## Computed surface energy and mean nearest-neighbour distance for films with (11-20) faces that contain sulfur

For 9 films with (11-20) faces that contain sulfur, the surface energy and mean nearest-neighbour distance have been calculated with PBEsol, using GPAW. The results are collected in the table below.

| crystal | crystal structure | film | surface energy (J/m²) | mean nearest-neighbour distance (Å) |
|---|---|---|---|---|
| InCuSeS(11-20) | P3m1 | 4.0 Å | 0.308 | 2.324 |
| AlTlSeS(11-20) | R3m | 5.5 Å | 0.314 | 2.481 |
| Zn3TeSeS(11-20) | P3m1 | 8.1 Å | 0.314 | 2.371 |
| InTlS2(11-20) | P6_3/mmc | 7.7 Å | 0.348 | 2.654 |
| Pb2SeS(11-20) | R-3m | 8.5 Å | 0.350 | 2.756 |
| SnPbSeS(11-20) | P3m1 | 6.1 Å | 0.394 | 2.619 |
| GeSn2Te2S(11-20) | P3m1 | 6.3 Å | 0.402 | 2.663 |
| PbS(11-20) | NiAs type | 6.1 Å | 0.554 | 2.853 |
| AgBiS2(11-20) | R-3m | 6.0 Å | 0.655 | 2.635 |

On the whole, mean nearest-neighbour distance and surface energy move in the same direction across the table, although individual crystals depart from this. This does not hold for Pb2SeS(11-20) and AgBiS2(11-20). The mean nearest-neighbour distance is 2.756 Å for Pb2SeS(11-20) and 2.635 Å for AgBiS2(11-20), while the surface energy is 0.350 J/m² and 0.655 J/m², so the surface energy of Pb2SeS(11-20) is lower. The tendency is not followed by InTlS2(11-20) and SnPbSeS(11-20) either. For InTlS2(11-20) the mean nearest-neighbour distance is 2.654 Å and for SnPbSeS(11-20) it is 2.619 Å, so that InTlS2(11-20) has the larger mean nearest-neighbour distance. Its surface energy, however, is lower: 0.348 J/m² for InTlS2(11-20) against 0.394 J/m² for SnPbSeS(11-20).